The mean nearest-neighbour distance and ionisation energy of films that contain indium

Here we collect calculated values of the mean nearest-neighbour distance and ionisation energy for 11 films that contain indium. Every value comes from PBE calculations run in GPAW.

| crystal | crystal structure | film | mean nearest-neighbour distance (Å) | ionisation energy (eV) |
|---|---|---|---|---|
| AlInAsP(11-20) | P3m1 | 6.2 Å | 2.451 | 5.39 |
| InN(11-20) | wurtzite | 7.2 Å | 2.118 | 5.36 |
| AlIn2As3(11-20) | P3m1 | 4.3 Å | 2.526 | 5.29 |
| In2BAs3(11-20) | P3m1 | 4.1 Å | 2.321 | 5.25 |
| AlInSbAs(11-20) | R3m | 4.4 Å | 2.554 | 5.20 |
| Al2Ga2InAs5(010) | Cm | 6.2 Å | 2.493 | 5.15 |
| AlInSbP(11-20) | R3m | 6.5 Å | 2.487 | 5.07 |
| In3AsP2(100) | I-4m2 | 6.4 Å | 2.583 | 5.07 |
| InAs(110) | zinc blende | 8.7 Å | 2.654 | 4.90 |
| GaIn2As3(11-20) | P3m1 | 10.7 Å | 2.570 | 4.88 |
| GaInSbAs(11-20) | P3m1 | 8.7 Å | 2.572 | 4.86 |

The mean nearest-neighbour distance ranges from 2.118 Å for InN(11-20) up to 2.654 Å for InAs(110). As a general trend, a crystal with a higher ionisation energy tends to have a smaller mean nearest-neighbour distance. Compare AlInSbAs(11-20) with AlInSbP(11-20). The ionisation energy is 5.20 eV for AlInSbAs(11-20) and 5.07 eV for AlInSbP(11-20), so AlInSbAs(11-20) has the higher ionisation energy, but its mean nearest-neighbour distance is larger: 2.554 Å against 2.487 Å. Compare also In3AsP2(100) with GaIn2As3(11-20). Of the two, In3AsP2(100) has the higher ionisation energy, 5.07 eV as opposed to 4.88 eV, and yet the larger mean nearest-neighbour distance, 2.583 Å as opposed to 2.570 Å.